Here we look at 7 crystals with the half-Heusler structure. For each one, the table gives the Debye temperature, Poisson's ratio and mean nearest-neighbour distance as calculated with r2SCAN using GPAW.

| crystal | elastic Debye temperature (K) | Poisson's ratio | mean nearest-neighbour distance (Å) |
|---|---|---|---|
| LiGaSi | 499.91 | 0.1826 | 2.549 |
| LiGaGe | 382.43 | 0.1994 | 2.583 |
| ScNiP | 531.50 | 0.2659 | 2.449 |
| AlGaCu | 400.76 | 0.2876 | 2.482 |
| YPtSb | 272.10 | 0.2890 | 2.850 |
| LiMgSb | 271.73 | 0.2950 | 2.745 |
| YPtBi | 232.92 | 0.2954 | 2.902 |

Among these crystals, YPtBi has the largest mean nearest-neighbour distance (2.902 Å). The smallest value, 2.449 Å, is found for ScNiP. Next, compare mean nearest-neighbour distance and Debye temperature. In this table, a larger mean nearest-neighbour distance usually goes along with a lower Debye temperature. Looking closely, LiGaSi and AlGaCu do not fit the pattern. The mean nearest-neighbour distance is 2.549 Å for LiGaSi and 2.482 Å for AlGaCu, while the Debye temperature is 499.91 K for LiGaSi and 400.76 K for AlGaCu, so the Debye temperature of LiGaSi is higher.